## Computed density, band gap and mean nearest-neighbour distance of crystals of space group R3

The following values are calculated, not measured: density, band gap and mean nearest-neighbour distance for 11 crystals of space group R3, obtained with PBEsol in VASP 6.6.1.

\begin{tabular}{lrrr}
\hline
crystal & density (g/cm³) & band gap (eV) & mean nearest-neighbour distance (Å) \\
\hline
TiWH2O6 & 6.5 & 1.9 & 1.532 \\
VZn2BO6 & 5.0 & 2.3 & 1.645 \\
TiMnCr2O6 & 5.1 & 0.7 & 1.930 \\
Al2Ga3Bi3O12 & 7.2 & 2.0 & 1.962 \\
Na2Li2Ta3NbO12 & 6.5 & 3.2 & 1.983 \\
La2TiBiO6 & 6.7 & 0.5 & 2.103 \\
Co3RuSi3Ge & 7.8 & 0.0 & 2.330 \\
Si3Sn & 3.7 & 0.3 & 2.415 \\
Ga2InAs3 & 5.4 & 0.0 & 2.479 \\
ZnCd5Se6 & 5.6 & 0.6 & 2.554 \\
Fe3PdPt3 & 14.9 & 0.0 & 2.628 \\
\hline
\end{tabular}

There is a general tendency for the mean nearest-neighbour distance to be smaller in crystals whose band gap is larger, with some departures. This does not hold for Na2Li2Ta3NbO12 and TiWH2O6. Although the band gap of Na2Li2Ta3NbO12 is larger (3.2 eV compared with 1.9 eV), its mean nearest-neighbour distance is larger (1.983 Å compared with 1.532 Å). At the upper end of the mean nearest-neighbour distance values is Fe3PdPt3 with 2.628 Å. At the lower end is TiWH2O6 with 1.532 Å.